**Crystals that contain titanium: calculated band gap and effective hole mass**

In the table below are the band gap and effective hole mass of 9 crystals that contain titanium. These values were not taken from elsewhere but calculated by us with rSCAN in VASP 6.6.1. All calculations start from structures that had previously been relaxed with PBEsol. No calculation stands behind the mean atomic mass, which we obtained from the formula of each crystal.

```
crystal             mean atomic mass (u)  band gap (eV)  hole mass (mₑ)
ZrTiSn2O6 (P4mm)                      47          1.806            0.50
TiSnPb2O6 (P4/mmm)                    68          2.161            0.50
HfTiPb2O6 (P4mm)                      74          2.812            0.54
ZrHfTiPb3O9 (Pm)                      72          2.908            0.56
Ti2SnPb3O9 (P4mm)                     65          1.979            0.60
ZrTiPb2S6 (Amm2)                      75          0.727            0.62
HfTiPb2S6 (Amm2)                      83          0.766            0.63
CaMgTi2O6 (Imm2)                      26          2.767            0.99
BaSrZrTiO6 (Pmmm)                     46          2.716            1.28
```

We see no clear relation between the mean atomic mass and the effective hole mass in this table.